Calculated shear modulus, entropy at 298 K and basal-plane thermal expansion coefficient at 300 K of crystals of space group P3m1

The table below lists the calculated shear modulus, entropy at 298 K and basal-plane thermal expansion coefficient at 300 K of 10 crystals of space group P3m1, obtained with PET-OMAD-S in UPET.

| crystal | shear modulus (GPa) | entropy at 298 K (J/(K·mol of atoms)) | basal-plane thermal expansion coefficient at 300 K (×10⁻⁶/K) |
|---|---|---|---|
| AlB2N3 | 194.48 | 6.3 | 3.5 |
| InBPN | 65.22 | 17.5 | 5.9 |
| Si7Ge | 48.39 | 22.1 | 6.2 |
| SrAlSiH | 40.44 | 22.7 | 6.1 |
| CaGaSiH | 38.71 | 24.0 | 5.4 |
| Si2Ge | 47.50 | 24.2 | 2.8 |
| Al2BAs3 | 43.33 | 25.3 | 5.9 |
| Ga3SbP2 | 35.54 | 31.3 | 5.6 |
| Ga2BSb3 | 31.35 | 33.7 | 7.8 |
| BaGaSnH | 26.14 | 34.0 | 13.4 |

Of all entries, AlB2N3 shows the highest shear modulus, 194.48 GPa, and BaGaSnH the lowest, 26.14 GPa. The shear modulus and the entropy at 298 K tend to run counter to each other, with a higher shear modulus generally accompanied by a lower entropy at 298 K.

Still, there are departures from the trend, such as Si2Ge and SrAlSiH. Here Si2Ge has the higher shear modulus, at 47.50 GPa against 40.44 GPa, while its entropy at 298 K is higher, at 24.2 J/(K·mol of atoms) against 22.7 J/(K·mol of atoms). Taken as a group, the 3 crystals that contain aluminium show a mean shear modulus of 92.75 GPa. For the remaining crystals the mean is 41.84 GPa.